We calculate the bulk modulus, Debye temperature and density of 14 crystals that contain tin with MACE-MPA-0, using MACE, and collect the results in the table below.

\begin{tabular}{lrrr}
\hline
crystal & bulk modulus (GPa) & elastic Debye temperature (K) & density (g/cm³) \\
\hline
GeSn3Pb4 (P-43m) & 28 & 108 & 6.99 \\
SnPb4Te3S2 (R-3m) & 42 & 178 & 7.36 \\
CuSn4 (Ccce) & 49 & 132 & 7.25 \\
ZnAg2SnS4 (I-42m) & 52 & 222 & 4.64 \\
Mn3Au3Sn2 (Amm2) & 73 & 142 & 11.40 \\
Si5Sn (P2/m) & 77 & 405 & 3.17 \\
Au2PtSnO4 (P-3m1) & 104 & 170 & 10.50 \\
MgNi2Sn (Heusler) & 117 & 346 & 7.38 \\
Mn2ReSnC (P4/mmm) & 133 & 340 & 11.03 \\
Ni2Pd4Sn3 (Amm2) & 134 & 250 & 10.14 \\
Ni2Pd4Ge2Sn (Pm) & 143 & 271 & 9.86 \\
TiCo2Sn (Heusler) & 166 & 342 & 8.50 \\
Cd2SiSnO6 (Fm-3m) & 188 & 296 & 7.01 \\
HfSi2SnO8 (P-1) & 220 & 669 & 6.59 \\
\hline
\end{tabular}

HfSi2SnO8 has the highest Debye temperature in the table (669 K), and GeSn3Pb4 has the lowest Debye temperature (108 K). The Debye temperature and the bulk modulus tend to move together: where the Debye temperature is higher, the bulk modulus is usually higher too. Si5Sn departs from this tendency. Its Debye temperature is higher than that of Ni2Pd4Ge2Sn (405 K against 271 K), but its bulk modulus is lower (77 GPa against 143 GPa). MgNi2Sn and Cd2SiSnO6 also depart from the tendency. MgNi2Sn has the higher Debye temperature of the two, at 346 K against 296 K, yet its bulk modulus of 117 GPa is lower than the 188 GPa of Cd2SiSnO6.